For 10 films that contain sulfur, the ionisation energy, minimum direct gap and electron affinity were calculated with PBE, using SIESTA, and the results are collected in the following table. These calculations start from structures that had already been relaxed with PBEsol.

```
crystal          crystal structure                    film  ionisation energy (eV)  minimum direct gap (eV)  electron affinity (eV)
Ag8SO3(111)                      –  11 Å, S at the surface                     5.0                     0.65                    4.38
TiCdCu2S4(100)               I-42m                   8.2 Å                     6.1                     0.73                    5.51
Cd5TeSe2S2(100)              I-4m2                   8.6 Å                     5.4                     1.30                    4.06
Pb4Se3S(110)                P4/mmm                   6.0 Å                     4.4                     1.39                    2.96
Zn2CdHgS4(010)                  Cm                   9.9 Å                     5.7                     1.92                    3.77
Cd4As2S(11-20)                P3m1                   4.4 Å                     5.2                     2.00                    3.25
Ga2S3(010)                      Cc                   6.4 Å                     5.8                     2.08                    3.77
RbLiS(100)                  P4/nmm                   6.5 Å                     3.6                     2.23                    1.50
LiGaSeS(100)                Pmn2_1                   7.8 Å                     5.8                     2.43                    3.49
NaLaS2(110)               I4_1/amd                   4.1 Å                     4.7                     3.08                    1.72
```

Of the crystals listed, TiCdCu2S4(100) has the largest electron affinity, at 5.51 eV, and RbLiS(100) the smallest electron affinity, at 1.50 eV. The table shows a broad inverse tendency: where the minimum direct gap is larger, the electron affinity is usually smaller. One departure concerns Ga2S3(010) and Pb4Se3S(110). With a minimum direct gap of 2.08 eV, Ga2S3(010) exceeds Pb4Se3S(110) (1.39 eV), while its electron affinity, at 3.77 eV, is larger than that of Pb4Se3S(110), at 2.96 eV.